## Calculated density, mean nearest-neighbour distance and density of states near the Fermi level of crystals of space group Pmmm

For 11 crystals of space group Pmmm, the table gives the density, mean nearest-neighbour distance and density of states near the Fermi level as calculated with PBEsol in GPAW 26.7.0. Mean atomic masses are taken from the formulas, not from the calculations.

```
crystal      density (g/cm³)  mean atomic mass (u)  mean nearest-neighbour distance (Å)  DOS within 0.2 eV of the Fermi level (states/eV per atom)
CsKCa2P2               2.495                    52                                 3.06                                                        0.3
Rb2CdSnIBr5            4.229                    93                                 3.02                                                        0.0
Ti2ZnSi                5.460                    47                                 2.71                                                        0.8
MnFePt2               15.040                   125                                 2.67                                                        1.0
TiIrSi2                9.091                    74                                 2.61                                                        0.5
Sc2ZrAs2S2             4.548                    56                                 2.59                                                        0.4
Na6CS                  1.438                    23                                 2.58                                                        0.3
Ti3VSi4                4.609                    38                                 2.56                                                        0.6
NiRu3                 11.847                    90                                 2.55                                                        1.2
TaNb3P4                7.649                    73                                 2.49                                                        0.7
HfMoB4                 9.574                    53                                 1.98                                                        0.4
```

The crystals with a higher density mostly also have a higher density of states near the Fermi level. HfMoB4 runs against this tendency: its density is higher than that of Ti2ZnSi (9.574 g/cm³ vs. 5.460 g/cm³), but its density of states near the Fermi level is lower (0.4 states/eV per atom vs. 0.8 states/eV per atom). Of all entries, NiRu3 has the highest density of states near the Fermi level and Rb2CdSnIBr5 the lowest density of states near the Fermi level, with 1.2 states/eV per atom and 0.0 states/eV per atom.